Listed below are 15 point defects in crystals that contain aluminium together with their change in volume per atom, maximum gap near the Fermi level and distance to the site's neighbours. All values were obtained from r2SCAN calculations performed in the unnamed code.

| crystal | crystal structure | defect | change in volume (%) | max. gap near the Fermi level (eV) | mean distance to neighbours (Å) |
|---|---|---|---|---|---|
| Al6Ge5 | R-3c | P-doped, cell of 66 atoms | -0.4 | 0.57 | 2.579 |
| AlIn3S6 | R3 | Sn-doped, cell of 40 atoms | 2.5 | 0.95 | 2.644 |
| Al4GaSb5 | Imm2 | S-doped, cell of 30 atoms | -1.7 | 0.95 | 2.504 |
| Al4In3As7 | R3m | Si-doped, cell of 42 atoms | 0.1 | 1.11 | 2.457 |
| ScAlGa2In2N6 | Cm | O-doped, cell of 36 atoms | 0.6 | 1.52 | 2.145 |
| Al6GaP7 | Cm | Cd-doped, cell of 42 atoms | 0.9 | 1.83 | 2.524 |
| AlGaIn2O6 | P-6m2 | Zn-doped, cell of 40 atoms | 1.1 | 2.14 | 1.994 |
| ScAlGa4N6 | Cm | P-doped, cell of 36 atoms | 3.5 | 2.24 | 2.294 |
| ZnAl2O4 | spinel | 12.5% Se | 2.0 | 2.71 | 2.149 |
| YAlO3 | R32 | 4.17% N | 0.6 | 2.77 | 2.097 |
| Al2Ga2GeO8 | C2/m | F-doped, cell of 26 atoms | 2.7 | 3.25 | 2.131 |
| AlBiO3 | R3c | In-doped, cell of 40 atoms | 4.3 | 3.30 | 2.112 |
| AlN | wurtzite | In-doped, cell of 48 atoms | 1.8 | 4.41 | 2.103 |
| LiAlO2 | P4_12_12 | Zn-doped, cell of 32 atoms | 3.1 | 4.58 | 2.098 |
| MgAl2O4 | Cmcm | 6.25% S | 7.6 | 4.78 | 2.217 |

Across the table, the maximum gap near the Fermi level mostly rises with the change in volume per atom, though not in every case. One case that departs from this is Sn-doped AlIn3S6, whose change in volume per atom of 2.5 % exceeds the 0.6 % of YAlO3 with 4.17% N, while its maximum gap near the Fermi level of 0.95 eV is smaller than the 2.77 eV of YAlO3 with 4.17% N. Of the crystals listed, MgAl2O4 with 6.25% S has the largest maximum gap near the Fermi level (4.78 eV) and P-doped Al6Ge5 the smallest (0.57 eV).